### Debye temperature, Poisson's ratio, estimated Vickers hardness and longitudinal speed of sound of crystals that contain carbon

For 7 crystals that contain carbon I computed the Debye temperature, Poisson's ratio, estimated Vickers hardness and longitudinal speed of sound with PBEsol. The calculations were carried out in the unnamed plane-wave code, and the table summarizes the results.

```
crystal     structure  elastic Debye temperature (K)  Poisson's ratio  estimated Vickers hardness (GPa)  longitudinal speed of sound (km/s)
GeSn2C         P6_3mc                            271             0.31                              4.78                                 4.3
Ge3C             P3m1                            379             0.28                              7.32                                 5.3
Si4GeC5         I-4m2                           1018             0.17                             26.94                                10.9
Si8SnC3            Cm                            667             0.22                             13.05                                 8.4
Si4GeSn2C5         Cm                            602             0.25                             14.02                                 7.5
GeC          wurtzite                            732             0.18                             23.17                                 8.1
SiGe4Sn3C8       Fmm2                            626             0.21                             18.57                                 7.4
```

The Poisson's ratio ranges from 0.17 for Si4GeC5 to 0.31 for GeSn2C. Crystals with a higher Poisson's ratio tend to have a lower estimated Vickers hardness, although the trend is not strict. An exception is Si4GeSn2C5: its Poisson's ratio of 0.25 is higher than that of Si8SnC3 (0.22), but its estimated Vickers hardness is higher, 14.02 GPa compared with 13.05 GPa. I find a mean Poisson's ratio of 0.21 for the 4 crystals that contain silicon, and of 0.26 for the rest.